**Density of states near the Fermi level and degree of spin polarisation near the Fermi level of crystals that contain iron**

Calculated data: density of states near the Fermi level and degree of spin polarisation near the Fermi level of 11 crystals that contain iron. Method: revPBE. Program: FLEUR MaX-R8.1. The calculations use structures relaxed beforehand with PBE. The mean atomic mass is given for reference. It follows directly from the formula.

```
crystal          structure  mean atomic mass (u)  DOS within 0.2 eV of the Fermi level (states/eV per atom)  degree of spin polarisation (%)
Fe3W3Sn2             P-6m2                119.56                                                       0.49                             8.58
FePd                P4/mmm                 81.13                                                       0.68                            61.05
LaFeS3    cubic perovskite                 58.19                                                       0.74                            69.14
MnFePt6             P4/mmm                160.16                                                       0.80                             4.57
FePd                  R-3m                 81.13                                                       0.91                            68.85
FeNi                  P3m1                 57.27                                                       0.91                            60.57
Fe3Co2Pt              Cmmm                 80.08                                                       0.93                            70.91
LaFeSe3   cubic perovskite                 86.33                                                       0.96                            70.13
Fe3Co2Ni              Cmmm                 57.35                                                       0.98                            72.18
FeNiPt2               Pmmm                126.17                                                       1.04                            49.41
FeCoNi2              F-43m                 58.04                                                       1.13                            71.02
```

Degree of spin polarisation near the Fermi level and mean atomic mass tend to move in opposite directions. Where the degree of spin polarisation near the Fermi level is higher, the mean atomic mass is mostly lower. Compare Fe3Co2Pt with FeNi. Fe3Co2Pt has the higher degree of spin polarisation near the Fermi level (70.91 % against 60.57 %), but its mean atomic mass is higher (80.08 u against 57.27 u). Split the table by whether the crystals contain cobalt. The 3 that do have a mean degree of spin polarisation near the Fermi level of 71.37 %. The others average 49.04 %.